Here are bulk modulus, minimum optical phonon frequency and formation energy for 9 crystals of space group P3m1. None of these are measured. They were calculated with MACE-MPA-0 in MACE 0.3.16.

```
crystal       bulk modulus (GPa)  min. optical phonon at Γ (cm⁻¹)  formation energy (eV/atom)
ZrHfAlN3                   223.5                             99.2                      -1.470
ZrNb2WN4                   291.7                             80.2                      -0.994
Co5Ni2Si2Ge2               181.2                             76.9                      -0.298
InNiAg                     102.0                             71.5                       0.010
LiInS2                      34.3                             59.3                      -0.864
Si5Ge5C2                    86.0                             45.4                       0.308
NiPdRuSi6                  150.2                             37.7                      -0.289
Zn3HgSe2S2                  57.4                             31.4                      -0.585
Cd2TeSe                     36.0                             31.2                      -0.550
```

The bulk modulus ranges from 34.3 GPa for LiInS2 to 291.7 GPa for ZrNb2WN4. As a rule, a higher bulk modulus comes with a higher minimum optical phonon frequency. The rule is not strict. The tendency does not hold for NiPdRuSi6 and LiInS2. The bulk modulus is 150.2 GPa for NiPdRuSi6 and 34.3 GPa for LiInS2. The minimum optical phonon frequency is 37.7 cm⁻¹ for NiPdRuSi6 and 59.3 cm⁻¹ for LiInS2, so lower for NiPdRuSi6.